**Crystals that contain nitrogen, calculated densities of states near the Fermi level**

For 13 crystals that contain nitrogen, CP2K calculations at the PBEsol level give the densities of states near the Fermi level shown below. Structures were relaxed beforehand with r2SCAN. The column of mean atomic mass follows directly from each formula.

| crystal | structure | mean atomic mass (u) | DOS within 0.2 eV of the Fermi level (states/eV per atom) |
|---|---|---|---|
| Ta2Nb2VN5 | P-6m2 | 66.87 | 0.11 |
| NbVN2 | Pmm2 | 42.97 | 0.14 |
| Ga4Sb2PN | R3m | 70.92 | 0.15 |
| In4Sb2PN | R3m | 93.47 | 0.17 |
| Au4IN | I-4m2 | 154.80 | 0.19 |
| Ta4WN5 | P-6m2 | 97.77 | 0.25 |
| ZrHf4CN4 | Imm2 | 87.32 | 0.29 |
| TaNb2CN2 | I4mm | 67.80 | 0.42 |
| Nb2WCN2 | I4mm | 68.28 | 0.43 |
| Ti2N | rutile | 36.58 | 0.49 |
| HfNbMo2N4 | P4/mmm | 64.92 | 0.60 |
| TiNbN2 | P-6m2 | 42.20 | 0.62 |
| Ba3NaN | P6_3/mmc | 89.80 | 0.79 |

The density of states near the Fermi level is highest for Ba3NaN, at 0.79 states/eV per atom, and lowest for Ta2Nb2VN5, at 0.11 states/eV per atom. No clear link between density of states near the Fermi level and mean atomic mass appears here.